Crystals of space group P4/mmm and their Young's modulus, bulk modulus and Poisson's ratio

We calculated Young's modulus, bulk modulus and Poisson's ratio for 14 crystals of space group P4/mmm with PET-MAD-S 1.6, using UPET 0.3.1, and put the results in the table below. The mean atomic mass is fixed by the formula alone and isn't an output of the calculations.

```
crystal	Young's modulus (GPa)	bulk modulus (GPa)	mean atomic mass (u)	Poisson's ratio
NaAgBr2	35.64	34.97	73	0.330
HfNbGe2	144.39	141.35	104	0.330
CsCd4AsN2	39.10	42.14	86	0.345
SnPbSe2	61.29	48.33	121	0.289
La2MgZn	37.59	35.00	92	0.321
CaLiMg2	38.22	24.04	24	0.235
CsAgF2	20.66	38.74	70	0.411
CuPbPF	75.20	63.90	80	0.304
K2PdF4	34.36	25.32	37	0.274
ZrTiN2	357.82	240.51	42	0.252
NbMo5	228.63	168.36	95	0.274
AlTlAs2	26.95	48.40	95	0.407
RbWN2F	273.83	151.20	63	0.198
Mg4SiGe	112.20	57.79	33	0.176
```

The range of Young's modulus runs from 20.66 GPa for CsAgF2 up to 357.82 GPa for ZrTiN2. Roughly speaking, crystals with a higher Young's modulus tend to have a higher bulk modulus too. One exception is CaLiMg2 against CsAgF2: CaLiMg2 has the higher Young's modulus (38.22 GPa versus 20.66 GPa), but its bulk modulus is lower, 24.04 GPa versus 38.74 GPa. If you split off the 3 crystals that contain nitrogen, their average Young's modulus is 223.58 GPa, compared with 74.10 GPa for the others.